Here are calculated values for 14 point defects in crystals that contain oxygen, covering maximum gap near the Fermi level and maximum atomic spin moment, obtained with vdW-DF-C09 using SIESTA 5.4.2. The crystal structures were relaxed beforehand with r2SCAN.

| crystal | crystal structure | defect | max. gap near the Fermi level (eV) | max. spin moment of an atom (μB) |
|---|---|---|---|---|
| Y2O3 | P-3m1 | 11.1% N | 2.806 | 0.773 |
| ZrHf3O8 | Amm2 | Nb-doped, cell of 24 atoms | 3.330 | 0.757 |
| LiNbO3 | R3c | Ca-doped, cell of 40 atoms | 2.701 | 0.682 |
| MgZnO2 | R3m | Mg vacancy, cell of 27 atoms | 1.975 | 0.372 |
| ZrHfSi2O8 | Cm | 12.5% V | 1.905 | 0.921 |
| LuYTa2O8 | P2 | Ti-doped, cell of 24 atoms | 3.623 | 0.133 |
| CaMgC2O6 | R-3 | B-doped, cell of 40 atoms | 4.865 | 0.283 |
| SrWO4 | I4_1/a | N-doped, cell of 24 atoms | 3.074 | 0.725 |
| MnGeO3 | R-3 | Au-doped, cell of 40 atoms | 0.958 | 4.476 |
| K2MoO4 | C2/m | Sr-doped, cell of 28 atoms | 3.623 | 0.553 |
| SiO2 | P3_221 | Ga-doped, cell of 27 atoms | 5.282 | 0.206 |
| LaYO3 | R32 | Ba-doped, cell of 30 atoms | 3.820 | 0.120 |
| HfTi2GeO8 | P3 | 4.17% N | 2.569 | 0.726 |
| Na2MgC2O6 | R-3 | Pb-doped, cell of 44 atoms | 2.553 | 0.350 |

As a rough rule in this table, the maximum atomic spin moment is smaller for crystals whose maximum gap near the Fermi level is larger, although not every pair follows it. The trend breaks for Nb-doped ZrHf3O8 relative to the Mg vacancy in MgZnO2, where a larger maximum gap near the Fermi level (3.330 eV rather than 1.975 eV) comes with a maximum atomic spin moment that is larger, namely 0.757 μB rather than 0.372 μB. Likewise, the maximum gap near the Fermi level of N-doped SrWO4 is larger than that of Pb-doped Na2MgC2O6 (3.074 eV compared with 2.553 eV), although its maximum atomic spin moment (0.725 μB) is larger than the 0.350 μB found for Pb-doped Na2MgC2O6. The maximum atomic spin moment is largest for Au-doped MnGeO3, at 4.476 μB, and smallest for Ba-doped LaYO3, at 0.120 μB.